The table lists band gap, ionisation energy and electron affinity for 8 single layers, calculated at the PBE level with Quantum ESPRESSO 7.5. Structures were relaxed beforehand with PBEsol.

| crystal | band gap (eV) | ionisation energy (eV) | electron affinity (eV) |
|---|---|---|---|
| SnAsSe3 | 0.670 | 5.091 | 4.42 |
| MoSe2 | 1.585 | 5.308 | 3.72 |
| MoTeSe | 1.211 | 4.960 | 3.75 |
| Bi2Te2Se | 0.895 | 5.373 | 4.48 |
| TlI | 2.600 | 5.056 | 2.46 |
| GeSnPI | 1.063 | 5.104 | 4.04 |
| IrMoSe4 | 0.282 | 4.588 | 4.31 |
| MgO | 3.555 | 5.213 | 1.66 |

Extremes of band gap: MgO at 3.555 eV and IrMoSe4 at 0.282 eV. A larger band gap tends to go with a smaller electron affinity. An exception is Bi2Te2Se: its band gap is larger than that of IrMoSe4 (0.895 eV against 0.282 eV), yet its electron affinity is larger (4.48 eV against 4.31 eV). Averaged over the 5 crystals that contain selenium, the band gap is 0.929 eV. The remaining crystals average 2.406 eV.